# Calculated outward shift of the neighbours and maximum shift of a host atom for point defects in crystals that contain aluminium

This table holds outward shift of the neighbours and maximum shift of a host atom for 17 point defects in crystals that contain aluminium, each obtained from CHGNet 0.3.0 calculations run in the chgnet package.

| crystal | crystal structure | defect | mean outward shift of neighbours (Å) | max. shift of a host atom (Å) |
|---|---|---|---|---|
| Al5In3N8 | Pm | N vacancy (site 3 of 8), cell of 31 atoms | 0.313 | 0.64 |
| Y2ScAlN4 | P-42m | Sc vacancy, cell of 31 atoms | 0.495 | 0.50 |
| AlIn5P6 | Pm | P vacancy (site 6 of 6), cell of 23 atoms | 0.037 | 0.39 |
| ScAl3O6 | R3 | Al vacancy (site 2 of 3), cell of 39 atoms | 0.186 | 0.24 |
| Al8As5P3 | Pm | Al-on-As antisite (site 3 of 5), cell of 32 atoms | 0.168 | 0.23 |
| Al3GaIn2N6 | Cm | N vacancy (next to 2 Al, 1 Ga and 1 In), cell of 35 atoms | 0.166 | 0.23 |
| GaAlAs2 | P3m1 | Al-on-As antisite (site 5 of 6), cell of 36 atoms | 0.089 | 0.16 |
| AlInP2 | R3m | P vacancy (next to 1 Al and 3 In), cell of 27 atoms | −0.053 | 0.13 |
| MnAl2O4 | spinel | Mn vacancy, cell of 27 atoms | 0.071 | 0.12 |
| FeAl2O4 | spinel | Fe vacancy, cell of 27 atoms | 0.059 | 0.11 |
| Al7GaP8 | R3m | P vacancy (site 3 of 8), cell of 47 atoms | 0.101 | 0.11 |
| AlFeBi2O6 | R3 | Fe-on-Al antisite, cell of 40 atoms | 0.072 | 0.09 |
| AlGa3O6 | Cm | Al-on-Ga antisite (site 1 of 3), cell of 30 atoms | −0.065 | 0.09 |
| Sc2Al2InN5 | R3m | Sc-on-In antisite, cell of 40 atoms | −0.052 | 0.06 |
| Al | P6_3/mmc | Al vacancy (site 2 of 2), cell of 47 atoms | −0.046 | 0.06 |
| GaAlN2 | C222 | Ga-on-Al antisite, −0.5% biaxial strain in the (110) plane, cell of 32 atoms | 0.049 | 0.05 |
| AlIr | CsCl type | Ir vacancy, cell of 31 atoms | −0.038 | 0.04 |

The N vacancy in Al5In3N8 has the largest maximum shift of a host atom in the table, 0.64 Å, and the Ir vacancy in AlIr the smallest, 0.04 Å. As a rule, the entries with larger maximum shifts of a host atom also show larger outward shifts of the neighbours. The trend breaks for the P vacancy in AlIn5P6 and the P vacancy in Al7GaP8. Although the maximum shift of a host atom of the P vacancy in AlIn5P6 is larger, at 0.39 Å against 0.11 Å, its outward shift of the neighbours of 0.037 Å is smaller than the 0.101 Å of the P vacancy in Al7GaP8. 5 entries contain nitrogen. Their maximum shift of a host atom averages 0.30 Å, compared with 0.15 Å for the others.